The table below lists maximum atomic spin moment and gap between filled and empty levels for 10 lead-doped crystals, all calculated with PBEsol in VASP.

| crystal | crystal structure | defect | max. spin moment of an atom (μB) | gap between filled and empty levels (eV) |
|---|---|---|---|---|
| CuBC4N4 | P-43m | Pb-doped, cell of 40 atoms | 0.229 | 0.50 |
| LaYAl2O6 | R32 | Pb-doped, cell of 40 atoms | 0.266 | 0.19 |
| BiFeO3 | R3c | Pb-doped, cell of 30 atoms | 3.596 | 0.00 |
| NaLiCr2F8 | Immm | Pb-doped, cell of 36 atoms | 2.793 | 0.00 |
| InF3 | R-3c | Pb-doped, −1.5% biaxial strain in the (0001) plane, cell of 32 atoms | 0.328 | 0.14 |
| BiBrO | – | Pb-doped, sheet, cell of 24 atoms | 0.193 | 0.02 |
| LiCl | R-3m | Pb-doped, +1% biaxial strain in the (111) plane, cell of 32 atoms | 0.265 | 0.00 |
| YAl2GaN4 | P-42m | Pb-doped, cell of 32 atoms | 0.125 | 0.00 |
| ScAlGaInO6 | R3 | Pb-doped, cell of 40 atoms | 0.213 | 0.00 |
| AlF3 | Cmcm | Pb-doped, cell of 24 atoms | 0.356 | 0.11 |

Knowing the gap between filled and empty levels of a crystal here tells you little about its maximum atomic spin moment.